### Band gap and effective electron mass calculated for crystals of space group Pmm2

The values in the table were obtained from r2SCAN calculations in VASP 6.6.1 and cover the band gap and effective electron mass of 10 crystals of space group Pmm2.

| crystal | band gap (eV) | electron mass (mₑ) |
|---|---|---|
| HfWO5 | 0.44 | 0.929 |
| GaBAsP | 0.47 | 0.268 |
| MgGeCS | 0.77 | 0.383 |
| MnCd3Te4 | 1.46 | 0.147 |
| BaSrTiPbO6 | 1.65 | 0.484 |
| ZrHfGe2O6 | 1.67 | 0.521 |
| MgCdTeSe | 1.68 | 0.164 |
| KLaTi2O6 | 2.23 | 0.662 |
| ZrSn2Pb3O9 | 2.50 | 0.406 |
| LiHf2AlO6 | 2.86 | 0.514 |

The band gap ranged from 0.44 eV for HfWO5 to 2.86 eV for LiHf2AlO6, so these two crystals had the smallest and the largest band gap in the set. The values did not reveal any clear link between the band gap and the effective electron mass.